**Crystals of four elements, effective hole mass, effective electron mass and band gap**

The table lists effective hole mass, effective electron mass and band gap for 11 crystals of four elements, calculated with BLYP in Quantum ESPRESSO. Geometry relaxation was done separately, with PBEsol.

| crystal | hole mass (mₑ) | electron mass (mₑ) | band gap (eV) |
|---|---|---|---|
| ScIn3B2N6 (Cm) | 0.4 | 0.22 | 0.606 |
| LiZnPTe4 (I-4) | 0.5 | 0.70 | 0.434 |
| Al2GaInN4 (P3m1) | 0.7 | 0.22 | 1.378 |
| LiZnPSe4 (I-4) | 0.7 | 1.05 | 1.652 |
| Al2Ga3InN6 (P3m1) | 0.7 | 0.22 | 1.154 |
| Y3Al2InN6 (P3m1) | 0.8 | 0.28 | 1.515 |
| LiZnPS4 (I-4) | 1.0 | 1.29 | 2.681 |
| ScAl2BiO6 (I-42m) | 1.1 | 0.33 | 2.818 |
| ScAl2In3N6 (Cm) | 1.2 | 0.22 | 1.324 |
| TiSiSn2O8 (P-1) | 1.8 | 1.29 | 1.927 |
| HfTiSn2O8 (P-1) | 1.9 | 1.08 | 2.140 |

Of the crystals listed, HfTiSn2O8 has the largest effective hole mass and ScIn3B2N6 the smallest. The table shows a tendency toward a larger effective hole mass in crystals with a larger band gap.

Against the tendency: band gap 1.652 eV for LiZnPSe4 and 1.324 eV for ScAl2In3N6, effective hole mass 0.7 mₑ and 1.2 mₑ. The effective hole mass of LiZnPSe4 is thus smaller despite its larger band gap. Likewise, LiZnPS4 has a larger band gap than TiSiSn2O8 (2.681 eV against 1.927 eV) and still a smaller effective hole mass (1.0 mₑ against 1.8 mₑ). Crystals that contain oxygen (3 of them) average 1.6 mₑ in effective hole mass. The remaining crystals average 0.8 mₑ. Effective hole mass decreases at every step down the group in the series LiZnPS4 1.0 mₑ, LiZnPSe4 0.7 mₑ, LiZnPTe4 0.5 mₑ.